**Table of electron affinity, minimum direct gap and ionisation energy for films with (010) faces**

Each row gives the calculated electron affinity, minimum direct gap and ionisation energy for one of 16 films with (010) faces. The calculations used PW91, run in GPAW. Relaxation of the structures was done separately, with PBE, before the present calculations.

```
crystal	crystal structure	film	electron affinity (eV)	minimum direct gap (eV)	ionisation energy (eV)
MgHf2O5(010)	Cmcm	10.4 Å	3.65	3.61	7.266
MgBe3O4(010)	Cm	4.3 Å	2.19	3.60	5.729
MgSiN2(010)	Pna2_1	16.2 Å	2.50	3.22	5.516
MgZnCd2Te4(010)	Cm	4.6 Å	3.16	2.39	5.553
Mg2TeS(010)	Cm	10.8 Å	3.47	2.25	5.726
GaInAsP(010)	Cm	4.1 Å	3.50	1.96	5.245
Sb4Te3S3(010)	C2/m	4.1 Å	3.38	1.70	4.962
K6Au6Ge3Se8S4(010)	–	10 Å, S at the surface	3.58	1.56	5.074
ZnCd2SeS2(010)	Imm2	6.2 Å	4.18	1.55	5.732
ZnCd3Te2Se2(010)	Cm	6.6 Å	3.94	1.53	5.471
K2Au2GeSe4(010)	–	10 Å, Se at the surface	3.61	1.48	5.040
Ge2SnTe2S(010)	Cm	8.4 Å	4.00	1.00	4.803
Al2GaSbAs2(010)	–	12 Å, Sb at the surface	4.03	0.93	4.633
GeSn2Te2Se(010)	P2_1/m	6.5 Å	3.87	0.84	4.578
Sc2GeTe2Se2(010)	Imm2	8.7 Å	4.22	0.77	4.898
Si3Ge4SnPbC(010)	Cm	3.9 Å	4.23	0.69	4.821
```

The ionisation energy and the minimum direct gap broadly increase together across the table. The trend does not hold for ZnCd2SeS2(010) against MgSiN2(010). Although ZnCd2SeS2(010) has a higher ionisation energy, 5.732 eV compared with 5.516 eV, its minimum direct gap of 1.55 eV is smaller than the 3.22 eV of MgSiN2(010). The 5 crystals that contain magnesium have a mean minimum direct gap of 3.01 eV, against 1.27 eV for the others. MgHf2O5(010) shows the largest minimum direct gap of the set, 3.61 eV, and Si3Ge4SnPbC(010) the smallest, 0.69 eV. MgBe3O4(010) and Mg2TeS(010) are close in ionisation energy, at 5.729 eV and 5.726 eV, yet well apart in minimum direct gap, at 3.60 eV and 2.25 eV.